This page lists the ionisation energy, minimum direct gap and electron affinity of 12 films that contain hafnium. I calculated all values with LDA in SIESTA 5.4.2. All structures come from an earlier relaxation with PBEsol.

```json
[
  {"crystal": "HfGeO4(001)", "crystal structure": "I4_1/a", "film": "7.8 Å", "ionisation energy (eV)": 7.754, "minimum direct gap (eV)": 3.8, "electron affinity (eV)": 4.144},
  {"crystal": "ZrHfO4(010)", "crystal structure": "P2_1/c", "film": "4.8 Å", "ionisation energy (eV)": 7.746, "minimum direct gap (eV)": 4.3, "electron affinity (eV)": 3.448},
  {"crystal": "HfO2(100)", "crystal structure": "Pca2_1", "film": "7.8 Å", "ionisation energy (eV)": 7.412, "minimum direct gap (eV)": 3.9, "electron affinity (eV)": 3.476},
  {"crystal": "HfZn2SnO6(010)", "crystal structure": "P2_1/c", "film": "8.0 Å", "ionisation energy (eV)": 6.591, "minimum direct gap (eV)": 2.0, "electron affinity (eV)": 4.579},
  {"crystal": "HfTiSe4(110)", "crystal structure": "I4_1/amd", "film": "6.2 Å", "ionisation energy (eV)": 6.131, "minimum direct gap (eV)": 0.8, "electron affinity (eV)": 5.302},
  {"crystal": "HfPbO3(001)", "crystal structure": "Pnma", "film": "5.8 Å", "ionisation energy (eV)": 5.561, "minimum direct gap (eV)": 3.6, "electron affinity (eV)": 2.030},
  {"crystal": "HfSO(001)", "crystal structure": "P2_13", "film": "11.3 Å", "ionisation energy (eV)": 5.156, "minimum direct gap (eV)": 2.1, "electron affinity (eV)": 3.186},
  {"crystal": "Y2Hf2O7(010)", "crystal structure": "C2/m", "film": "4.7 Å", "ionisation energy (eV)": 5.140, "minimum direct gap (eV)": 3.3, "electron affinity (eV)": 1.851},
  {"crystal": "SrHfO3(100)", "crystal structure": "Pnma", "film": "5.8 Å", "ionisation energy (eV)": 4.968, "minimum direct gap (eV)": 3.5, "electron affinity (eV)": 1.519},
  {"crystal": "RbHfAgTe3(010)", "crystal structure": "P2_1/m", "film": "8.3 Å", "ionisation energy (eV)": 4.726, "minimum direct gap (eV)": 1.2, "electron affinity (eV)": 3.595},
  {"crystal": "Rb2CaHfSe4(010)", "crystal structure": "C2/m", "film": "10.1 Å", "ionisation energy (eV)": 3.977, "minimum direct gap (eV)": 0.2, "electron affinity (eV)": 3.779},
  {"crystal": "HfSiC2(11-20)", "crystal structure": "R3m", "film": "6.6 Å", "ionisation energy (eV)": 3.861, "minimum direct gap (eV)": 0.8, "electron affinity (eV)": 3.100}
]
```

As a rule, the higher the ionisation energy, the larger the minimum direct gap, although the trend is not strict. One exception is HfTiSe4(110): its ionisation energy is higher than that of SrHfO3(100) (6.131 eV against 4.968 eV), yet its minimum direct gap is smaller (0.8 eV against 3.5 eV). A further case is HfZn2SnO6(010) compared with HfPbO3(001). Its ionisation energy is higher (6.591 eV versus 5.561 eV), and still the minimum direct gap comes out smaller for HfZn2SnO6(010), at 2.0 eV against 3.6 eV for HfPbO3(001).